## Computed defect formation energy, maximum shift of a host atom and outward shift of the neighbours, point defects in crystals that contain sulfur

I ran MACE-MPA-0+D3(BJ) calculations in MACE for 18 point defects in crystals that contain sulfur and collected their defect formation energy, maximum shift of a host atom and outward shift of the neighbours in the table below.

```
crystal       crystal structure                                                                        defect  defect formation energy (eV)  max. shift of a host atom (Å)  mean outward shift of neighbours (Å)
WTeS                      P-6m2  S-on-Te antisite, −1.2% biaxial strain in the (0001) plane, cell of 24 atoms                         -1.48                          0.099                                 -0.09
WMo3Te2Se3S3                 Pm                              S-on-Se antisite (site 3 of 3), cell of 24 atoms                         -0.37                          0.045                                 -0.04
Ga3InSe2S2                 P3m1                    In-on-Ga antisite (next to 1 In and 3 S), cell of 32 atoms                          0.21                          0.161                                  0.13
Al2SeS                      R3m                              Se-on-S antisite (site 2 of 2), cell of 32 atoms                          0.37                          0.064                                  0.06
Hf5SeS9                    P3m1                              Se-on-S antisite (site 9 of 9), cell of 45 atoms                          0.45                          0.054                                  0.05
Sn4Se3S5                   P3m1                             Sn-on-Se antisite (site 3 of 3), cell of 36 atoms                          0.79                          0.585                                  0.00
GeS                           –                                           Ge vacancy, sheet, cell of 31 atoms                          0.82                          0.152                                  0.12
NbGaSe2S2                    Pm                                     S vacancy (2-fold site), cell of 23 atoms                          1.64                          0.900                                  0.56
HfSn3SeS7                   R3m                                     S vacancy (site 2 of 3), cell of 23 atoms                          1.77                          0.524                                  0.06
Ga3InS4                    P3m1                                     S vacancy (site 4 of 4), cell of 31 atoms                          2.00                          0.260                                 -0.24
Hf3TiSe4S4                 P3m1                                    Se vacancy (site 3 of 4), cell of 47 atoms                          2.10                          0.246                                  0.21
BPS4                       I222          P vacancy, +2.4% biaxial strain in the (001) plane, cell of 35 atoms                          2.23                          0.516                                 -0.46
Zn2CdS3                    P3m1                                    Cd vacancy (site 1 of 2), cell of 35 atoms                          2.99                          0.334                                 -0.28
MoSeS                     P-3m1                                   Mo vacancy (next to 6 Se), cell of 35 atoms                          3.78                          0.167                                 -0.16
HfSeS                      P3m1                                     S vacancy (site 2 of 3), cell of 35 atoms                          3.85                          0.133                                  0.13
HfSnS4                     P3m1                                                  Sn vacancy, cell of 23 atoms                          4.14                          1.157                                 -0.24
WMoS4                     P-3m1                                            S-on-Mo antisite, cell of 48 atoms                          5.34                          0.131                                  0.01
ZrHf2S6                    C2/m                                                  Hf vacancy, cell of 26 atoms                          7.09                          0.902                                 -0.04
```

The S vacancy in NbGaSe2S2 has the largest outward shift of the neighbours in the table, 0.56 Å, and the P vacancy in BPS4 has the smallest outward shift of the neighbours, -0.46 Å. There is no clear tendency linking defect formation energy and outward shift of the neighbours among these entries. All defects here are neutral. Energies refer to atoms exchanged with the pure elements.